For 12 films that contain aluminium, the mean nearest-neighbour distance and surface energy were calculated with PET-OMat-S using UPET. The results are collected in the following table.

| crystal | crystal structure | film | mean nearest-neighbour distance (Å) | surface energy (J/m²) |
|---|---|---|---|---|
| Ti2AlGa(110) | Pmmm | 4.6 Å | 2.7073 | 1.538 |
| AlIr(110) | CsCl type | 8.5 Å | 2.5635 | 1.840 |
| Al2Cu(11-20) | CdI2 type | 4.3 Å | 2.5554 | 1.157 |
| Al3GaBiAs3(11-20) | R3m | 6.2 Å | 2.5124 | 0.523 |
| Al2Ni(100) | C2/m | 18.9 Å | 2.5059 | 1.390 |
| Al2NiPt(100) | Pmn2_1 | 8.3 Å | 2.4923 | 1.571 |
| AlGa2SbAs2(11-20) | P3m1 | 4.2 Å | 2.4676 | 0.430 |
| GaAlAs2(11-20) | P3m1 | 6.0 Å | 2.4595 | 0.594 |
| V2AlFe3(101) | P4/mmm | 10.8 Å | 2.3979 | 2.848 |
| Al2Ga2AsP3(11-20) | R3m | 9.8 Å | 2.3740 | 0.759 |
| AlGaO3(11-20) | R3c | 9.8 Å | 1.8696 | 1.547 |
| AlPO4(100) | I-4 | 7.6 Å | 1.5876 | 1.106 |

The surface energy and the mean nearest-neighbour distance do not appear to be related in any systematic way for these crystals. The 4 crystals that contain arsenic have a mean surface energy of 0.577 J/m², compared with 1.625 J/m² for the remaining ones. The crystals Ti2AlGa(110) and AlGaO3(11-20) have nearly the same surface energy (1.538 J/m² and 1.547 J/m²) but clearly different values of mean nearest-neighbour distance (2.7073 Å and 1.8696 Å).